A table of minimum direct gap, effective electron mass and formation energy for crystals that contain sulfur

The table below collects the minimum direct gap, effective electron mass and formation energy for 17 crystals that contain sulfur, computed with PBE+D3(BJ) in Quantum ESPRESSO. Unlike the other columns, the mean atomic mass follows from the formula alone.

\begin{tabular}{lrrrrr}
\hline
crystal & structure & minimum direct gap (eV) & electron mass (mₑ) & formation energy (eV/atom) & mean atomic mass (u) \\
\hline
Ga2In2Se3S & R3m & 0.388 & 0.095 & -0.5160 & 80 \\
InBi3Se3S3 & R3m & 0.456 & 0.180 & -0.4623 & 107 \\
GaIn3Se3S & P3m1 & 0.458 & 0.087 & -0.5118 & 85 \\
Ga4In4Se7S & P3m1 & 0.460 & 0.088 & -0.5105 & 83 \\
PbBi6S10 & R-3m & 0.564 & 0.232 & -0.5041 & 105 \\
Sn3Se5S & R3 & 0.777 & 0.276 & -0.3928 & 87 \\
Sn2Se3S & P-3m1 & 0.854 & 0.285 & -0.3986 & 84 \\
Ga4Se3S & R3m & 0.919 & 0.136 & -0.5937 & 68 \\
Sb2S3 & Pnma & 1.201 & 0.513 & -0.3877 & 68 \\
Ga4SeS3 & P3m1 & 1.376 & 0.179 & -0.6814 & 57 \\
Sb2SeSI2 & Pmc2\_1 & 1.423 & 0.315 & -0.5063 & 101 \\
SbSI & Pnma & 1.664 & 0.331 & -0.5450 & 94 \\
Sb2S2IBr & Pmn2\_1 & 1.747 & 0.388 & -0.5839 & 86 \\
P2S3 & P-1 & 1.896 & 1.020 & -0.2165 & 32 \\
AgSO3F & C2/m & 2.703 & 0.565 & -1.1715 & 34 \\
SiS2 & Ibam & 2.996 & 0.907 & -0.7449 & 31 \\
MgS & rock salt & 3.954 & 0.348 & -1.6183 & 28 \\
\hline
\end{tabular}

Broadly, crystals with a larger effective electron mass also have a larger minimum direct gap, though not every pair follows this. One exception is PbBi6S10 against Ga4Se3S: PbBi6S10 has the larger effective electron mass (0.232 mₑ against 0.136 mₑ), yet its minimum direct gap is smaller, 0.564 eV against 0.919 eV.